Below are the band gap and mean nearest-neighbour distance of 7 crystals that contain bromine. All values were calculated at the r2SCAN+rVV10 level with the unnamed code.

```
crystal,band gap (eV),mean nearest-neighbour distance (Å)
Al2BrN (P-6m2),0.0,2.2227
Zn2AsBr (R3m),0.0,2.4223
CrSBr (Pmmn),0.9,2.4278
In2BrN (P-6m2),0.0,2.4743
SbBr3 (C2/m),2.4,2.8157
PbBr2 (P6_3mc),2.9,3.0413
Sr5Br8Cl2 (P4/n),5.1,3.0520
```

Although the mean nearest-neighbour distance is almost identical for PbBr2 (3.0413 Å) and Sr5Br8Cl2 (3.0520 Å), the band gap differs markedly: 2.9 eV against 5.1 eV. The mean nearest-neighbour distance and the band gap broadly rise together. Crystals with a larger mean nearest-neighbour distance mostly also have a larger band gap. This does not hold for In2BrN and CrSBr. Although the mean nearest-neighbour distance of In2BrN is larger (2.4743 Å compared with 2.4278 Å), its band gap is smaller (0.0 eV compared with 0.9 eV).